Calculations with HSE06@PBE in GPAW gave the minimum direct gaps of the 16 crystals that contain cadmium in this table. All crystal structures had first been relaxed with PBEsol. The mean atomic mass follows directly from the formula and is not a calculated value.

```
crystal,minimum direct gap (eV),mean atomic mass (u)
Mg2Cd2SiGeO8 (Imm2),3.44,35.9
MgZnCd2F8 (Immm),5.97,38.9
HfCdB2O6 (R-3),6.35,40.9
Al2CdS4 (I-4),4.03,42.1
Mg7CdTe2S6 (P3m1),1.54,45.6
CdSnO3 (Cm),1.65,55.8
Cs2CdSe2O6 (R-3m),5.52,57.5
CdZnS2 (P-6m2),1.85,60.5
CdS (NiAs type),1.65,72.2
CdGePbS4 (I-4),3.13,74.4
Cd3HgS4 (Pm),1.66,83.3
MgCdTe2 (R3m),2.10,98.0
Zn3CdHg2Se6 (Cm),1.08,98.6
Zn3CdTe4 (P-43m),1.90,102.4
ZnCd5Te6 (R3),1.54,116.1
CdPb3Te4 (C2/m),1.41,155.6
```

HfCdB2O6 has the largest minimum direct gap in the table, 6.35 eV. Zn3CdHg2Se6 has the smallest minimum direct gap, 1.08 eV. Crystals with a higher mean atomic mass mostly have a smaller minimum direct gap. An exception: MgCdTe2 has a higher mean atomic mass than Mg7CdTe2S6 (98.0 u against 45.6 u), and still its minimum direct gap of 2.10 eV is larger than that of Mg7CdTe2S6, 1.54 eV. Compare CdGePbS4 with CdSnO3 as well. The mean atomic mass of CdGePbS4 is higher (74.4 u versus 55.8 u), while its minimum direct gap is larger (3.13 eV versus 1.65 eV), which is another exception.